# Computed minimum direct gaps for crystals that contain zinc

We calculated the minimum direct gaps of 8 crystals that contain zinc. The calculations used G0W0@PBEsol and were run in VASP 6.6.1. Relaxation of the structures was done earlier, with PBE. The mean atomic mass is not a result of the calculations. It follows from the formula.

| crystal | structure | minimum direct gap (eV) | mean atomic mass (u) |
|---|---|---|---|
| MgZnO2 | Cmmm | 3.727 | 30.4 |
| MgZn3O4 | Pmm2 | 2.284 | 35.6 |
| MgZn3O4 | Amm2 | 2.514 | 35.6 |
| MgZn3O4 | P3m1 | 2.384 | 35.6 |
| ZnO | wurtzite | 1.880 | 40.7 |
| ZnS | wurtzite | 3.182 | 48.7 |
| BaZnPF | P4/nmm | 1.186 | 63.2 |
| Zn3HgS4 | P3m1 | 1.397 | 65.6 |

In general, a higher mean atomic mass goes with a smaller minimum direct gap. ZnS and MgZn3O4 (Pmm2) break the tendency. With 48.7 u, ZnS has a higher mean atomic mass than MgZn3O4 (Pmm2), which has 35.6 u. Yet the minimum direct gap of ZnS, 3.182 eV, is larger than that of MgZn3O4 (Pmm2), 2.284 eV. The minimum direct gap is largest for MgZnO2 (3.727 eV) and smallest for BaZnPF (1.186 eV).